What follows are the calculated elastic constant C11, bulk modulus, elastic constant C44 and Poisson's ratio of 9 crystals of three elements. The method was rSCAN, and the program was GPAW 26.7.0.

```
crystal     structure  C11 (GPa)  bulk modulus (GPa)  C44 (GPa)  Poisson's ratio
NaLiS    half-Heusler         68               34.78      10.70             0.31
TiNiGe   half-Heusler        271              161.78     104.35             0.26
LiZnP    half-Heusler        140               70.81      61.55             0.18
Al4AsP3         I-42m        133               87.23      64.95             0.26
Sr3PbO          Pm-3m         85               45.85      41.19             0.19
LiZnAs   half-Heusler        115               60.87      51.32             0.19
TiPdGe   half-Heusler        193              149.22      79.58             0.33
TiNiSn   half-Heusler        248              137.80      73.45             0.26
CsLiSe         P4/nmm         39               20.09      10.37             0.24
```

Of all the crystals here, TiNiGe has the highest bulk modulus, at 161.78 GPa. CsLiSe has the lowest, at 20.09 GPa. Every crystal holds the same place in the bulk modulus ranking as in the elastic constant C44 ranking.